# Table of bulk modulus, longitudinal speed of sound and formation energy for crystals of space group R3

The following table gives calculated values of bulk modulus, longitudinal speed of sound and formation energy for 10 crystals of space group R3. All calculations used SevenNet-l3i5 and were run in SevenNet.

| crystal | bulk modulus (GPa) | longitudinal speed of sound (km/s) | formation energy (eV/atom) |
|---|---|---|---|
| LaLuAl2O6 | 164 | 6.4 | -3.2954 |
| ScAlO3 | 160 | 8.6 | -3.1492 |
| TiAl3O6 | 223 | 9.5 | -2.9131 |
| LuAl4In3O12 | 164 | 6.6 | -2.5024 |
| Mg2GeSnO6 | 169 | 7.5 | -2.0581 |
| Li2NbAsO6 | 80 | 5.4 | -1.9642 |
| Mg2Zn3CdO6 | 115 | 5.8 | -1.7562 |
| Mg2GeSnS6 | 67 | 5.3 | -0.6710 |
| Al2Cu3S6 | 46 | 4.6 | -0.5633 |
| Mg2GeSnSe6 | 53 | 3.9 | -0.5468 |

Of all entries, TiAl3O6 has the highest bulk modulus (223 GPa) and Al2Cu3S6 the lowest (46 GPa). The bulk modulus and the longitudinal speed of sound tend to rise together: where the bulk modulus is higher, the longitudinal speed of sound is usually higher too.

The trend does not hold for every pair. LaLuAl2O6 has the higher bulk modulus (164 GPa against 160 GPa), yet its longitudinal speed of sound is lower than that of ScAlO3 (6.4 km/s against 8.6 km/s). The mean bulk modulus is 154 GPa over the 7 crystals that contain oxygen and 55 GPa over the rest.